Crystals that contain palladium, with computed electron–phonon coupling constant and formation energy

Listed below are the electron–phonon coupling constant and formation energy of 8 crystals that contain palladium. None of the values is taken from experiment: each was calculated with r2SCAN, with the unnamed code used for the runs.

| crystal | structure | electron–phonon coupling λ | formation energy (eV/atom) |
|---|---|---|---|
| LuPd2Sn | Heusler | 0.9 | −0.903 |
| TiPd2 | Immm | 0.2 | −0.662 |
| TaPd2 | Immm | 0.6 | −0.460 |
| TaPd3 | P6_3/mmc | 0.4 | −0.447 |
| NbPd2 | Immm | 0.4 | −0.444 |
| PdSn2 | fluorite | 0.4 | −0.345 |
| InPd5 | P-62m | 0.2 | −0.343 |
| AgPd | R-3m | 0.1 | −0.080 |

A tendency can be seen in the table: where the formation energy is higher, the electron–phonon coupling constant is usually smaller. If NbPd2 is compared with TiPd2, the tendency is seen to be reversed. The formation energy of NbPd2 (−0.444 eV/atom) is higher than that of TiPd2 (−0.662 eV/atom), whereas its electron–phonon coupling constant (0.4) is larger than that of TiPd2 (0.2). Of the crystals listed, LuPd2Sn has the largest electron–phonon coupling constant (0.9), while AgPd has the smallest electron–phonon coupling constant (0.1).